### Table of maximum atomic spin moment, formation energy, density and volume per atom for crystals of space group P3m1 that contain molybdenum

The table below lists the maximum atomic spin moment, formation energy, density and volume per atom I have calculated so far for 9 crystals of space group P3m1 that contain molybdenum, using PBEsol in the unnamed code.

```
crystal     max. spin moment of an atom (μB)  formation energy (eV/atom)  density (g/cm³)  volume per atom (Å³)
Zr3VMo2N6                               0.20                     -1.0767            7.781                 10.68
ZrTiMo2N4                               0.20                     -1.0613            7.851                 10.23
Zr3CrMo2N6                              1.71                     -0.9761            7.782                 10.70
Hf3CrMo2N6                              1.66                     -0.9712           11.330                 10.54
TiMo3CN3                                0.26                     -0.6498            8.181                  9.89
TiMo3C2N2                               0.21                     -0.5432            8.059                  9.99
TaCrMoC3                                1.37                     -0.1563           10.250                  9.85
TiNbCo8Mo2                              0.29                     -0.1315            9.448                 11.78
TaNbCo8Mo2                              0.24                     -0.1303           10.897                 11.90
```

I see a general tendency for a higher density to go with a higher formation energy. The trend fails for Hf3CrMo2N6 and TiNbCo8Mo2. Hf3CrMo2N6 leads in density, 11.330 g/cm³ to 9.448 g/cm³, and yet its formation energy of -0.9712 eV/atom is lower than the -0.1315 eV/atom of TiNbCo8Mo2. The mean formation energy differs between the two groups, at -0.8797 eV/atom for the 6 crystals that contain nitrogen and -0.1394 eV/atom for all others. Some of these crystals exist only on paper, and calculations of this kind cannot show whether each of them can be made.